# Calculated transverse speed of sound, shear modulus and volume per atom of crystals that contain vanadium

The table lists the transverse speed of sound, shear modulus and volume per atom of 13 crystals that contain vanadium, all calculated with SevenNet-l3i5 in SevenNet 0.13.0.

| crystal | structure | transverse speed of sound (km/s) | shear modulus (GPa) | volume per atom (Å³) |
|---|---|---|---|---|
| TiV3N4 | Pm-3m | 3.07 | 56 | 9.012 |
| Ti3VN4 | Pm-3m | 4.57 | 115 | 9.460 |
| Mg4VO5 | I4/m | 4.71 | 85 | 9.912 |
| HfTiVN3 | P3m1 | 3.13 | 87 | 9.921 |
| Ta2NbV2C5 | Immm | 4.02 | 156 | 10.568 |
| VWO5 | Cc | 3.08 | 60 | 11.745 |
| VFeNi3Pd3 | P-4m2 | 2.51 | 61 | 12.873 |
| VFeIrGe | F-43m | 2.05 | 49 | 13.228 |
| VSiGe | Fdd2 | 3.56 | 77 | 13.784 |
| V4Co4SiGe3 | P-43m | 2.09 | 30 | 13.980 |
| V12AlSn3 | Fm-3 | 2.31 | 37 | 14.983 |
| BaNaVF6 | P312 | 2.21 | 17 | 17.273 |
| ScZrVMn | Pmmm | 2.03 | 24 | 17.509 |

The highest transverse speed of sound belongs to Mg4VO5 (4.71 km/s), the lowest transverse speed of sound to ScZrVMn (2.03 km/s). Crystals with a higher transverse speed of sound mostly have a higher shear modulus as well. Compare Mg4VO5 with Ta2NbV2C5: a higher transverse speed of sound for Mg4VO5 (4.71 km/s against 4.02 km/s) comes with a lower shear modulus (85 GPa against 156 GPa). Not all of these crystals are necessarily accessible. Calculations like these cannot decide that, and some structures exist only on paper.